Calculated longitudinal speed of sound and density of crystals of two elements

The table below lists the longitudinal speed of sound and density of 10 crystals of two elements, calculated with PBE in Quantum ESPRESSO 7.5. As PBE generally overestimates volumes slightly, the densities it gives are usually a little low.

| crystal | structure | longitudinal speed of sound (km/s) | density (g/cm³) |
|---|---|---|---|
| NaH | rock salt | 5.9 | 1.4 |
| CaSi2 | P4_332 | 6.0 | 2.5 |
| AlN | zinc blende | 10.6 | 3.2 |
| SrSi2 | P4_332 | 5.4 | 3.4 |
| GeS | R3m | 4.2 | 4.1 |
| BaSi2 | P4_332 | 4.9 | 4.2 |
| SiSn | zinc blende | 5.0 | 4.4 |
| ZnTe | zinc blende | 3.7 | 5.4 |
| LiCd3 | Cu3Au type | 2.9 | 6.9 |
| NaPt2 | cubic Laves | 4.1 | 12.6 |

The longitudinal speed of sound ranges from 2.9 km/s for LiCd3 to 10.6 km/s for AlN. As a rule, though not in every case, the density is lower where the longitudinal speed of sound is higher.

For AlN and NaH the pattern is reversed: AlN has the higher longitudinal speed of sound (10.6 km/s vs 5.9 km/s) but the higher density (3.2 g/cm³ vs 1.4 g/cm³). Another such case is SiSn. Its longitudinal speed of sound is higher than that of GeS (5.0 km/s and 4.2 km/s respectively), yet its density is higher (4.4 g/cm³ as opposed to 4.1 g/cm³). Along CaSi2 6.0 km/s, SrSi2 5.4 km/s, BaSi2 4.9 km/s, one element moves down its group and the longitudinal speed of sound falls at each step.